The values in the table below are the density of states near the Fermi level and work function of 17 films with (110) faces, calculated with r2SCAN using the unnamed code.

```
crystal         crystal structure                    film  DOS within 0.2 eV of the Fermi level (states/eV per atom)  work function (eV)
ZrHfC2(110)                P4/mmm                   9.4 Å                                                       0.12                3.98
ZrC(110)                rock salt                  11.6 Å                                                       0.32                3.44
Al2CoIr(110)              Heusler                  16.5 Å                                                       0.34                4.97
HfTaNbC3(110)                I4mm                   4.5 Å                                                       0.37                3.14
BeNi(110)               CsCl type                   3.7 Å                                                       0.38                5.02
Li2GaAu(110)                F-43m                   6.5 Å                                                       0.39                3.71
TiSi2(110)                   Fddd                   4.1 Å                                                       0.40                3.82
Al3Ni2Au3(110)               P4mm                  11.5 Å                                                       0.41                4.68
Al2Cu(110)           antifluorite                   8.2 Å                                                       0.45                4.55
MoSiGe(110)                  I4mm                  11.5 Å                                                       0.45                4.14
PtS2(110)                    Pa-3                  10.3 Å                                                       0.52                5.68
MoAs2(110)                   C2/m                  12.1 Å                                                       0.55                4.79
SrCu2N2(110)                 P2/m                   7.5 Å                                                       0.56                3.40
ZrOs(110)               CsCl type                  11.6 Å                                                       0.61                4.39
Hf6Al2CN(110)                C2/m                  12.7 Å                                                       0.67                3.40
Hf2CuPt(110)                    –  9 Å, Cu at the surface                                                       0.89                4.06
Ti4CO(110)                 I4_1md                   7.4 Å                                                       1.12                3.33
```

The work function ranges from 3.14 eV for HfTaNbC3(110) up to 5.68 eV for PtS2(110). As far as this table goes, the work function shows no clear dependence on the density of states near the Fermi level. A similar density of states near the Fermi level does not guarantee a similar work function: MoAs2(110) and SrCu2N2(110) have densities of states near the Fermi level of 0.55 states/eV per atom and 0.56 states/eV per atom but work functions of 4.79 eV and 3.40 eV.